Quantum ESPRESSO calculations at the LDA level gave the mean nearest-neighbour distance and formation energy of the 10 crystals of space group Pm-3m listed here. The column for mean atomic mass is derived from the formula alone.

```
crystal,mean nearest-neighbour distance (Å),formation energy (eV/atom),mean atomic mass (u)
LaPb3Te4,3.20,-0.6377,159
Hf4C3N,2.27,-1.3683,96
La4Te3S,3.11,-1.7096,121
Y3PbS4,2.76,-1.7719,75
Zr4C3N,2.31,-1.2899,52
Sc3AlPb,2.70,0.0558,74
La4P3Te,3.03,-1.5448,97
ScTi3N4,2.12,-2.2062,31
Ti4C3N,2.12,-1.2876,30
Al8Pt5Ru3,2.59,-0.9053,93
```

Across these entries, formation energy and mean nearest-neighbour distance vary without a clear connection. Series with one element replaced down its group: Ti4C3N -1.2876 eV/atom, Zr4C3N -1.2899 eV/atom, Hf4C3N -1.3683 eV/atom. Each step lowers the formation energy. The formation energy is highest for Sc3AlPb (0.0558 eV/atom) and lowest for ScTi3N4 (-2.2062 eV/atom).